# Calculated values of band gap and electron affinity for films with (110) faces

We calculated the band gap and electron affinity of 10 films with (110) faces with PBE, using GPAW 26.7.0, and collect the results in the table below.

```
crystal,crystal structure,film,band gap (eV),electron affinity (eV)
ZnS(110),zinc blende,5.8 Å,2.419,3.62
K2BrCl(110),P4/mmm,6.6 Å,4.603,1.53
MgSiN2(110),I-42d,9.8 Å,2.586,2.72
Li3PSe2S2(110),Fmm2,14.4 Å,2.143,3.82
LiCl(110),rock salt,14.3 Å,5.166,1.59
CdS(110),zinc blende,16.7 Å,1.367,4.62
KCl(110),CsCl type,8.1 Å,4.132,1.39
ScAsO4(110),I4_1/amd,9.7 Å,3.211,4.65
GaAs(110),–,"8 Å, As at the surface",0.982,3.89
HfSiO4(110),I4_1/amd,11.7 Å,4.497,3.37
```

Among the crystals considered, ScAsO4(110) has the largest electron affinity (4.65 eV), whereas KCl(110) has the smallest electron affinity (1.39 eV). For the majority of entries, a crystal whose electron affinity is larger than that of another has a smaller band gap. For ScAsO4(110) and Li3PSe2S2(110) the trend is reversed: ScAsO4(110) has the larger electron affinity of the two (4.65 eV against 3.82 eV), while its band gap is larger (3.211 eV against 2.143 eV). CdS(110) and ScAsO4(110) have nearly the same electron affinity (4.62 eV and 4.65 eV) but clearly different values of the band gap (1.367 eV and 3.211 eV).